# A table of volume per atom and density for elemental crystals

This table shows the volume per atom and density of 8 elemental crystals. None of the values is measured: all were calculated in GPAW with PW91.

| crystal | structure | volume per atom (Å³) | density (g/cm³) |
|---|---|---|---|
| Os | hcp | 14.20 | 22.25 |
| Pb | fcc | 31.55 | 10.90 |
| Ni | hcp | 10.99 | 8.87 |
| Nb | Pm-3m | 19.78 | 7.80 |
| Sb | fcc | 27.65 | 7.31 |
| Zn | fcc | 15.03 | 7.22 |
| C | P6_3/mmc | 5.69 | 3.50 |
| Al | fcc | 16.60 | 2.70 |

The density of Os, 22.25 g/cm³, is the highest in the table, while that of Al, 2.70 g/cm³, is the lowest. Knowing the density of a crystal here tells us little about its volume per atom.

Mean atomic mass in u, divided by volume per atom in Å³ and multiplied by 1.6605, gives the density in g/cm³. In other words, density is simply mass per atom over volume per atom. Although Sb and Zn differ little in density (7.31 g/cm³ against 7.22 g/cm³), their volumes per atom are clearly apart: 27.65 Å³ against 15.03 Å³.